Calculated ionisation energy, electron affinity and band gap for films with (010) faces that contain silicon

The ionisation energy, electron affinity and band gap given below were computed for 8 films with (010) faces that contain silicon at the HSE06@PBE level, with GPAW used for all runs. The crystal structures had been relaxed beforehand with PBEsol, a different method from the one used here.

| crystal | crystal structure | film | ionisation energy (eV) | electron affinity (eV) | band gap (eV) |
|---|---|---|---|---|---|
| SnSiO4(010) | P2_1/c | 9.1 Å | 9.2 | 5.5 | 3.7 |
| ZrSi3O8(010) | Cmmm | 9.5 Å | 8.0 | 3.5 | 4.5 |
| SiO2(010) | Cc | 8.7 Å | 7.9 | 4.3 | 3.7 |
| ZnSiN2(010) | Pna2_1 | 15.6 Å | 7.1 | 3.0 | 4.1 |
| Si2Ge(010) | Imma | 11.7 Å, H-capped | 4.8 | 3.3 | 1.5 |
| Si5Sn(010) | Imm2 | 5.9 Å, H-capped | 4.7 | 2.9 | 1.8 |
| Si3Ge(010) | Imm2 | 19.2 Å, H-capped | 4.7 | 3.6 | 1.1 |
| Sr2Si(010) | Pnma | 10.2 Å | 2.8 | 2.3 | 0.5 |

In terms of ionisation energy, SnSiO4(010) comes out on top with 9.2 eV, and Sr2Si(010) at the bottom with 2.8 eV. On the whole, band gap increases along with ionisation energy: where the ionisation energy is higher, the band gap is usually larger too.

An exception is found for SnSiO4(010) and ZnSiN2(010): SnSiO4(010) has the higher ionisation energy of the two (9.2 eV against 7.1 eV), yet its band gap is smaller (3.7 eV against 4.1 eV). The 3 crystals that contain oxygen have a mean ionisation energy of 8.4 eV. For the remaining crystals it is 4.8 eV.